**Minimum optical phonon frequency, mean nearest-neighbour distance and maximum zone-centre phonon frequency without LO shift of crystals that contain scandium**

This table gives calculated minimum optical phonon frequency, mean nearest-neighbour distance and maximum zone-centre phonon frequency without LO shift for 16 crystals that contain scandium. The method is PET-MAD-S 1.6, and the calculations were done in UPET 0.3.1.

\begin{tabular}{lrrrr}
\hline
crystal & structure & min. optical phonon at Γ (cm⁻¹) & mean nearest-neighbour distance (Å) & max. phonon at Γ, no LO shift (cm⁻¹) \\
\hline
Na2ScInF6 & Fm-3m & -131.9 & 2.2882 & 514.4 \\
ScCuTe2 & R-3m & -57.2 & 2.8789 & 212.3 \\
Sc2TaSbN4 & P-6m2 & -110.1 & 2.2269 & 678.5 \\
ScSn2 & cubic Laves & -97.4 & 3.1676 & 203.3 \\
ScGa2Au & Heusler & 96.0 & 2.8178 & 212.5 \\
Sc2InN3 & I4/mmm & 145.6 & 2.2282 & 580.9 \\
ScAl2InN4 & P2/m & 175.6 & 2.1083 & 709.1 \\
CaScSiH & P-6m2 & 151.6 & 2.3952 & 998.4 \\
Sc3Ru2 & P6\_3/m & 20.7 & 2.6491 & 369.7 \\
Sc4BN5 & C2/m & -611.1 & 2.0750 & 686.4 \\
Sc2GeTe4 & I-4m2 & -69.9 & 2.9150 & 218.8 \\
La2ScAlO6 & P4/mmm & -72.8 & 2.0708 & 733.9 \\
Li3ScCl4F2 & I4/mmm & -138.4 & 2.1660 & 848.6 \\
YSc2GaN4 & I-4m2 & -155.2 & 2.2236 & 598.1 \\
ScNbH2 & Pmmm & 190.3 & 1.9471 & 1485.0 \\
Sc2AlIn3N6 & Amm2 & -223.6 & 2.1695 & 629.9 \\
\hline
\end{tabular}

The maximum zone-centre phonon frequency without LO shift ranges from 203.3 cm⁻¹ for ScSn2 to 1485.0 cm⁻¹ for ScNbH2. There is a broad trend in the table. A larger mean nearest-neighbour distance tends to go with a lower maximum zone-centre phonon frequency without LO shift, though not in every case. Compare CaScSiH with Sc2AlIn3N6. With 2.3952 Å against 2.1695 Å, CaScSiH has the larger mean nearest-neighbour distance. Its maximum zone-centre phonon frequency without LO shift, however, is higher, at 998.4 cm⁻¹ against 629.9 cm⁻¹. A negative frequency in this table stands for an imaginary one. It means the structure is not stable in this form.